**The maximum gap near the Fermi level and maximum atomic spin moment of point defects in crystals that contain oxygen**

What follows is a table of 8 point defects in crystals that contain oxygen with their maximum gap near the Fermi level and maximum atomic spin moment, each value calculated with HSE03 in the unnamed code. I should add that the structures used here had already been relaxed with PBE.

```
crystal     crystal structure                             defect  max. gap near the Fermi level (eV)  max. spin moment of an atom (μB)
KBa3Ru2O9            P6_3/mmc   O interstitial, cell of 31 atoms                                 0.3                             1.421
NaLiTaNbO6                 R3       Nb vacancy, cell of 39 atoms                                 1.7                             0.666
Zr4HfO10                 I4/m         Nb-doped, cell of 60 atoms                                 2.3                             0.581
Li4SiO4                   P-1          N-doped, cell of 36 atoms                                 3.1                             0.522
HfGeO4                 I4_1/a         Nb-doped, cell of 24 atoms                                 3.3                             0.430
In2SiGeO7                  Cm         Hg-doped, cell of 44 atoms                                 2.5                             0.190
SnP2O7                    P-1          F-doped, cell of 40 atoms                                 3.2                             0.168
LiTaO3                    R3c  Li interstitial, cell of 41 atoms                                 4.5                             0.098
```

- No crystal in the table has a maximum gap near the Fermi level above that of the Li interstitial in LiTaO3, which is 4.5 eV, or below that of the O interstitial in KBa3Ru2O9, which is 0.3 eV.
- The maximum atomic spin moment tends to move opposite to the maximum gap near the Fermi level, in the sense that crystals whose maximum gap near the Fermi level is larger mostly have a smaller maximum atomic spin moment.
- Not every pair fits, though. N-doped Li4SiO4 has a maximum gap near the Fermi level of 3.1 eV and Hg-doped In2SiGeO7 one of 2.5 eV, so N-doped Li4SiO4 is the one with the larger maximum gap near the Fermi level, and still its maximum atomic spin moment of 0.522 μB is larger than the 0.190 μB of Hg-doped In2SiGeO7.